Maximum zone-centre phonon frequency without LO shift, longitudinal speed of sound and Poisson's ratio of crystals of space group Pmm2 that contain platinum

The table lists maximum zone-centre phonon frequency without LO shift, longitudinal speed of sound and Poisson's ratio for 8 crystals of space group Pmm2 that contain platinum, calculated with EAM in LAMMPS. The mean atomic mass is not a calculated result. It follows from the formula.

| crystal | mean atomic mass (u) | max. phonon at Γ, no LO shift (cm⁻¹) | longitudinal speed of sound (km/s) | Poisson's ratio |
|---|---|---|---|---|
| CoNiPt2 | 127 | 252.3 | 4.220 | 0.382 |
| Cu4Ag3Pt | 97 | 217.7 | 3.890 | 0.369 |
| Fe3CoNi5Pt3 | 92 | 278.6 | 4.469 | 0.366 |
| FeNi2Pt | 92 | 297.2 | 4.385 | 0.364 |
| AlCoNiPt | 85 | 296.0 | 4.470 | 0.361 |
| Fe2Ni4PdPt | 81 | 286.8 | 4.607 | 0.355 |
| CoCu5AgPt | 85 | 263.1 | 3.890 | 0.355 |
| Fe3Co4Ni4Pt | 69 | 304.7 | 4.899 | 0.348 |

Of the crystals listed, Fe3Co4Ni4Pt has the highest maximum zone-centre phonon frequency without LO shift and Cu4Ag3Pt the lowest. As a tendency, longitudinal speed of sound is higher in crystals whose maximum zone-centre phonon frequency without LO shift is higher. FeNi2Pt and Fe2Ni4PdPt depart from this. The maximum zone-centre phonon frequency without LO shift of FeNi2Pt is higher (297.2 cm⁻¹ against 286.8 cm⁻¹), but its longitudinal speed of sound is lower (4.385 km/s against 4.607 km/s). Synthesizability is not addressed here. Some of the crystals are known only on paper.